SevenNet was used with SevenNet-l3i5 to calculate the bulk modulus, mean nearest-neighbour distance and transverse speed of sound of the 14 crystals that contain gallium tabulated below.

```
crystal      structure  bulk modulus (GPa)  mean nearest-neighbour distance (Å)  transverse speed of sound (km/s)
Ga2InAs2N         P3m1                  63                                 2.26                             1.471
MgGa3Ni4          R-3m                 137                                 2.50                             1.539
AlGaIn2S5O          Cm                  63                                 2.30                             2.244
Ga2InAs3        P6_3mc                  52                                 2.54                             2.259
Sr4Al3GaGe4      P-6m2                  43                                 2.81                             2.315
Al3GaTe3Se        Immm                  43                                 2.78                             2.378
Y3GaCu4O8         C2/m                 114                                 1.93                             2.554
Ga2InBiO6          R-3                 148                                 2.04                             2.642
VGaGe             Fdd2                 152                                 2.61                             2.767
GaIn3N4           P3m1                 133                                 2.10                             2.921
Al2Ga4P3N3        P3m1                  96                                 2.10                             3.138
Ga3InO6             R3                 181                                 1.98                             3.368
Y2Sc3GaN6         P3m1                 181                                 2.29                             4.349
Mg2Al3GaO8        R-3m                 177                                 1.95                             4.766
```

There is a broad tendency for a higher bulk modulus to go with a higher transverse speed of sound. One counter-example is MgGa3Ni4, whose bulk modulus of 137 GPa is higher than the 43 GPa of Al3GaTe3Se. Even so, its transverse speed of sound is lower, at 1.539 km/s compared with 2.378 km/s. The values of transverse speed of sound span from 1.471 km/s (Ga2InAs2N) up to 4.766 km/s (Mg2Al3GaO8).